For 7 crystals of space group P2_1 I have computed the shear modulus and volume per atom with PET-OMat-S, using UPET. The results are collected in the table below.

```
crystal     shear modulus (GPa)  volume per atom (Å³)
FeNiSi2                  109.80                11.040
Al4AgAu2Pt                35.28                17.148
Ga3AsPN                   55.48                18.032
CoRuSiGe                  76.28                12.921
AlGaInN3                  91.94                12.586
HfNbO4                    87.03                11.517
MnPtSiGe                  53.85                14.151
```

A larger volume per atom goes, in most cases, with a lower shear modulus. I note an exception in Ga3AsPN and Al4AgAu2Pt. Although Ga3AsPN has a larger volume per atom (18.032 Å³) than Al4AgAu2Pt (17.148 Å³), its shear modulus of 55.48 GPa is higher than the 35.28 GPa found for Al4AgAu2Pt.